For 13 crystals of space group C2/m, we calculated the maximum zone-centre phonon frequency without LO shift and Poisson's ratio with PET-MAD-S 1.6, using UPET, and collect the results in the following table.

| crystal | max. phonon at Γ, no LO shift (cm⁻¹) | Poisson's ratio |
|---|---|---|
| NaCo2AgO4 | 579.25 | 0.35 |
| InCuTe2 | 145.46 | 0.35 |
| Zn3CdF8 | 510.31 | 0.35 |
| Cd8Se5S3 | 229.59 | 0.30 |
| Zr4Nb3N7 | 542.80 | 0.29 |
| NbW2Mo3 | 233.60 | 0.28 |
| Al6CuRu2 | 424.05 | 0.28 |
| Sn8Se5S3 | 167.38 | 0.28 |
| TaMo5N6 | 539.02 | 0.26 |
| W2SiGeO8 | 848.87 | 0.26 |
| Ta3V2C5 | 665.17 | 0.24 |
| Ge3SnS4 | 229.09 | 0.22 |
| Hf3P4 | 404.16 | 0.18 |

No clear trend links the Poisson's ratio to the maximum zone-centre phonon frequency without LO shift in this table. Cd8Se5S3 and Ge3SnS4 have nearly the same maximum zone-centre phonon frequency without LO shift (229.59 cm⁻¹ and 229.09 cm⁻¹), but their Poisson's ratio differs clearly: 0.30 for Cd8Se5S3 and 0.22 for Ge3SnS4.